Each row of the table is one of 16 films with (11-20) faces, and the columns give its mean nearest-neighbour distance and surface energy. The numbers were calculated in SevenNet with SevenNet-l3i5.

```
crystal            crystal structure    film  mean nearest-neighbour distance (Å)  surface energy (J/m²)
Cs2PtI3Cl3(11-20)                R3m  16.1 Å                                 2.76                   0.03
NaSnS2(11-20)                   R-3m   5.8 Å                                 2.66                   0.26
MnZnS2(11-20)                   P3m1   7.7 Å                                 2.33                   0.35
GaIn4As5(11-20)                  R3m   4.2 Å                                 2.59                   0.37
AlGaSbAs(11-20)                 P3m1   6.3 Å                                 2.52                   0.44
Al2InAsN2(11-20)                P3m1   7.0 Å                                 1.99                   0.47
In2AsP(11-20)                    R3m   6.3 Å                                 2.60                   0.51
SrAu2(11-20)                  P6/mmm   9.6 Å                                 2.96                   0.55
SrZnAlSi2(11-20)                P3m1   4.2 Å                                 2.59                   0.81
Al2Ga3P5(11-20)                  R3m   5.8 Å                                 2.35                   0.83
Li2HfF6(11-20)                 P-31m  10.1 Å                                 1.94                   0.84
SnGeSiC(11-20)                   R3m   9.3 Å                                 2.05                   0.88
La2MgMnO6(11-20)                 R-3   8.2 Å                                 2.01                   0.95
Ni2PtSi6(11-20)                P-3m1   5.9 Å                                 2.34                   1.15
ScGaO3(11-20)                    R-3   5.2 Å                                 1.94                   1.20
TiSiN2(11-20)                   R-3m   6.9 Å                                 1.93                   2.17
```

As a rule, the surface energy is lower where the mean nearest-neighbour distance is larger. This is a tendency, not a strict law. SrAu2(11-20) and MnZnS2(11-20) go against this tendency. SrAu2(11-20) has the larger mean nearest-neighbour distance of the two (2.96 Å against 2.33 Å), yet its surface energy (0.55 J/m²) is higher than that of MnZnS2(11-20) (0.35 J/m²). Al2Ga3P5(11-20) and Al2InAsN2(11-20) also go against the tendency. The mean nearest-neighbour distance of Al2Ga3P5(11-20) is 2.35 Å and that of Al2InAsN2(11-20) is 1.99 Å, while their surface energies are 0.83 J/m² and 0.47 J/m², so the surface energy of Al2Ga3P5(11-20) is higher. ScGaO3(11-20) (1.94 Å) and TiSiN2(11-20) (1.93 Å) are close in mean nearest-neighbour distance, but their surface energies differ clearly, at 1.20 J/m² and 2.17 J/m².